A survey of bulk modulus, band gap and elastic constant C44 in crystals that contain strontium

The table summarizes PBE results from SIESTA for the bulk modulus, band gap and elastic constant C44 of 13 crystals that contain strontium. Only the mean atomic mass is not computed here. It is fixed by the formula of each crystal. Band gaps calculated with PBE are usually smaller than measured ones.

| crystal | structure | bulk modulus (GPa) | band gap (eV) | C44 (GPa) | mean atomic mass (u) |
|---|---|---|---|---|---|
| SrMg2Bi2 | P-3m1 | 35 | 0.42 | 24.78 | 110.84 |
| SrCa | CsCl type | 17 | 0.00 | 16.25 | 63.85 |
| SrHfO3 | cubic perovskite | 167 | 3.67 | 86.73 | 62.82 |
| Sr2ZrPbO6 | Fm-3m | 133 | 2.03 | 43.42 | 56.97 |
| Sr2MgBiO6 | Fm-3m | 97 | 0.00 | 42.98 | 50.45 |
| SrTi2PbO6 | Fm-3m | 174 | 1.85 | 107.39 | 48.65 |
| SrLi4Se2Br2 | P4/mmm | 24 | 2.76 | 6.66 | 48.13 |
| Sr2MgWO6 | Fm-3m | 132 | 2.78 | 88.11 | 47.94 |
| SrZnO2 | P4/mmm | 106 | 0.00 | 60.08 | 46.25 |
| SrCdF4 | R-3m | 79 | 3.98 | 35.97 | 46.00 |
| SrZrO3 | cubic perovskite | 150 | 3.21 | 74.72 | 45.37 |
| SrTi2SnO6 | Fm-3m | 177 | 1.51 | 104.85 | 39.81 |
| SrFeO3 | cubic perovskite | 149 | 0.00 | 104.65 | 38.29 |

The elastic constant C44 spans from 6.66 GPa for SrLi4Se2Br2 up to 107.39 GPa for SrTi2PbO6. Broadly, crystals with a higher elastic constant C44 also tend to have a higher bulk modulus. Sr2MgWO6 does not fit this tendency: its elastic constant C44 is higher than that of SrZrO3 (88.11 GPa against 74.72 GPa), yet its bulk modulus is lower (132 GPa against 150 GPa). Splitting the table helps here: the 9 crystals that contain oxygen average 79.21 GPa in elastic constant C44, the remaining ones 20.91 GPa.